Computed substitution energy and gap between filled and empty levels for nitrogen-doped crystals

The table lists the substitution energy and gap between filled and empty levels of 12 nitrogen-doped crystals, calculated with PBEsol in VASP 6.6.1.

\begin{tabular}{lrrrr}
\hline
crystal & crystal structure & defect & substitution energy (eV) & gap between filled and empty levels (eV) \\
\hline
HfO2 & P4\_2/mnm & N-doped, cell of 24 atoms & 5.47 & 0.62 \\
La2TaNbO8 & C2 & N-doped, cell of 24 atoms & 5.18 & 0.49 \\
NbVO5 & Cc & N-doped, cell of 28 atoms & 4.89 & 0.39 \\
Zn2Al3InO8 & Cm & N-doped, cell of 28 atoms & 4.96 & 0.20 \\
WSeS & – & N-doped, sheet, cell of 36 atoms & 1.61 & 0.14 \\
LaTa3O9 & C2/m & N-doped, cell of 26 atoms & 5.40 & 0.09 \\
BiSbO4 & Cmmm & N-doped, cell of 24 atoms & 4.19 & 0.00 \\
CdH2O2 & – & N-doped, sheet, cell of 35 atoms & 4.52 & 0.00 \\
TiSiC2 & P3m1 & N-doped, cell of 48 atoms & -2.72 & 0.00 \\
ZnGaPS & R3m & N-doped, cell of 28 atoms & 2.32 & 0.00 \\
NiO & R-3m & N-doped, cell of 28 atoms & 2.38 & 0.00 \\
Ag2O & Pn-3m & N-doped, cell of 24 atoms & 2.68 & 0.00 \\
\hline
\end{tabular}

The table shows a tendency for gap between filled and empty levels and substitution energy to increase together: where the gap between filled and empty levels is larger, the substitution energy is mostly higher. The tendency does not hold for N-doped WSeS and N-doped CdH2O2. Although N-doped WSeS has a larger gap between filled and empty levels (0.14 eV, against 0.00 eV for N-doped CdH2O2), its substitution energy of 1.61 eV is lower than the 4.52 eV of N-doped CdH2O2. In terms of substitution energy, N-doped HfO2 (5.47 eV) and N-doped TiSiC2 (−2.72 eV) mark the two ends of the range. A mean substitution energy of 4.41 eV is found for the 9 entries that contain oxygen, as against 0.40 eV for the others. The defects considered are neutral. Their energies are given for exchange of atoms with the pure elements.